Here we look at 16 crystals of space group I4/mmm. Their densities of states near the Fermi level, as listed below, are results of calculations with AM05, performed in VASP 6.6.1. The geometry of each crystal was fixed in advance by a relaxation with r2SCAN. Only the mean atomic mass is not a calculated quantity here, as it follows from the formula.

<table>
<tr><th>crystal</th><th>DOS within 0.2 eV of the Fermi level (states/eV per atom)</th><th>mean atomic mass (u)</th></tr>
<tr><td>MnCo5Pt2</td><td>1.26</td><td>92.5</td></tr>
<tr><td>MnCo5Ni2</td><td>1.19</td><td>58.4</td></tr>
<tr><td>MnCo5Pd2</td><td>1.12</td><td>70.3</td></tr>
<tr><td>BaCo2As2</td><td>0.74</td><td>81.0</td></tr>
<tr><td>Nb3Au2</td><td>0.69</td><td>134.5</td></tr>
<tr><td>SrCo2As2</td><td>0.66</td><td>71.1</td></tr>
<tr><td>CuF</td><td>0.63</td><td>41.3</td></tr>
<tr><td>CsCo2As2</td><td>0.53</td><td>80.1</td></tr>
<tr><td>RbCo2As2</td><td>0.52</td><td>70.6</td></tr>
<tr><td>KCo2As2</td><td>0.51</td><td>61.4</td></tr>
<tr><td>NbNi3</td><td>0.42</td><td>67.2</td></tr>
<tr><td>HgPb2Te2Se</td><td>0.23</td><td>158.2</td></tr>
<tr><td>HgPb2H6</td><td>0.19</td><td>69.0</td></tr>
<tr><td>CdPb2Te2Se</td><td>0.12</td><td>143.5</td></tr>
<tr><td>Ca2HgH6</td><td>0.08</td><td>31.9</td></tr>
<tr><td>Sr2HgH6</td><td>0.04</td><td>42.4</td></tr>
</table>

The density of states near the Fermi level ranges from 0.04 states/eV per atom for Sr2HgH6 to 1.26 states/eV per atom for MnCo5Pt2. We find no clear connection between mean atomic mass and density of states near the Fermi level among these crystals. A similar mean atomic mass does not imply a similar density of states near the Fermi level, as MnCo5Pd2 (70.3 u, 1.12 states/eV per atom) and RbCo2As2 (70.6 u, 0.52 states/eV per atom) show.